# Computed values of ionisation energy and minimum direct gap across films that contain gallium

For 10 films that contain gallium, the ionisation energy and minimum direct gap were calculated with PW91 using GPAW 26.7.0. The results are collected in the following table. All calculations were performed on structures that had been relaxed beforehand with PBE.

```
crystal,crystal structure,film,ionisation energy (eV),minimum direct gap (eV)
GaAlP2(11-20),P3m1,3.9 Å,5.766,2.265
AgGaS2(110),I-42d,6.1 Å,6.049,1.975
GaN(110),zinc blende,9.7 Å,5.851,1.600
Ga2AsP(110),Pmc2_1,6.9 Å,5.212,1.410
Ga2PN(11-20),P3m1,7.1 Å,5.377,1.062
AlGa2Sb3(11-20),P3m1,8.8 Å,4.537,1.037
Ga5AsP4(100),Imm2,5.9 Å,5.391,0.743
GaInAsP(010),Pmc2_1,14.3 Å,4.882,0.714
Al5Ga5In5Sb6As9(010),–,"10 Å, Sb at the surface",4.416,0.452
CaGa2As2(11-20),R-3m,8.1 Å,3.782,0.252
```

Crystals with a higher ionisation energy tend to have a larger minimum direct gap as well, although the relation is not strict. The tendency does not hold for Ga5AsP4(100) and Ga2AsP(110): with 5.391 eV the ionisation energy of Ga5AsP4(100) is higher than the 5.212 eV of Ga2AsP(110), while the minimum direct gap of Ga5AsP4(100), 0.743 eV, is smaller than that of Ga2AsP(110), 1.410 eV. At the two ends of the range in ionisation energy are CaGa2As2(11-20), with 3.782 eV, and AgGaS2(110), with 6.049 eV.